Crystals that contain lithium: effective hole mass, effective electron mass, density and band gap

The table below lists the effective hole mass, effective electron mass, density and band gap of 14 crystals that contain lithium, calculated with PBE in VASP 6.6.1.

<table>
<tr><th>crystal</th><th>structure</th><th>hole mass (mₑ)</th><th>electron mass (mₑ)</th><th>density (g/cm³)</th><th>band gap (eV)</th></tr>
<tr><td>LiLuO2</td><td>R-3m</td><td>2.2</td><td>0.782</td><td>7.49</td><td>4.201</td></tr>
<tr><td>Rb2LiAu3</td><td>P-3m1</td><td>0.6</td><td>0.439</td><td>6.31</td><td>0.298</td></tr>
<tr><td>Li2Nb2PbO7</td><td>I4/mmm</td><td>1.1</td><td>0.449</td><td>5.90</td><td>1.565</td></tr>
<tr><td>Li6AgBiO6</td><td>R-3m</td><td>1.8</td><td>0.328</td><td>4.99</td><td>0.621</td></tr>
<tr><td>Li6PbO5</td><td>I4mm</td><td>1.6</td><td>0.534</td><td>4.43</td><td>1.611</td></tr>
<tr><td>NaLi4Tl3S4</td><td>P-43m</td><td>0.8</td><td>0.511</td><td>4.36</td><td>0.990</td></tr>
<tr><td>Li2NbCr3O8</td><td>R-3m</td><td>2.2</td><td>0.927</td><td>4.32</td><td>0.319</td></tr>
<tr><td>LiMnO2</td><td>Pmmn</td><td>0.9</td><td>1.653</td><td>4.14</td><td>1.276</td></tr>
<tr><td>LiMnO2</td><td>P-1</td><td>2.1</td><td>1.937</td><td>4.12</td><td>1.223</td></tr>
<tr><td>Li2Cu2SnS4</td><td>I-42m</td><td>0.3</td><td>0.131</td><td>3.55</td><td>0.388</td></tr>
<tr><td>Li4AgCl5</td><td>R-3m</td><td>2.9</td><td>0.717</td><td>2.87</td><td>3.202</td></tr>
<tr><td>SrLi4B2O6</td><td>P4_2/mnm</td><td>2.2</td><td>0.590</td><td>2.71</td><td>4.191</td></tr>
<tr><td>NaLiSe</td><td>half-Heusler</td><td>0.7</td><td>0.262</td><td>2.64</td><td>2.511</td></tr>
<tr><td>Li5PO</td><td>F-43m</td><td>0.3</td><td>0.133</td><td>1.30</td><td>0.621</td></tr>
</table>

Crystals with a larger effective electron mass mostly also have a larger effective hole mass. LiMnO2 (Pmmn) goes against this trend. Its effective electron mass is larger than that of SrLi4B2O6, 1.653 mₑ against 0.590 mₑ. Yet its effective hole mass is smaller, 0.9 mₑ against 2.2 mₑ. A further case of this kind is LiMnO2 (P-1) compared with Li4AgCl5. Although LiMnO2 (P-1) has the larger effective electron mass of the two, at 1.937 mₑ against 0.717 mₑ, its effective hole mass is smaller, at 2.1 mₑ against 2.9 mₑ. Among these crystals, LiMnO2 (P-1) has the largest effective electron mass, at 1.937 mₑ, and Li2Cu2SnS4 the smallest, at 0.131 mₑ.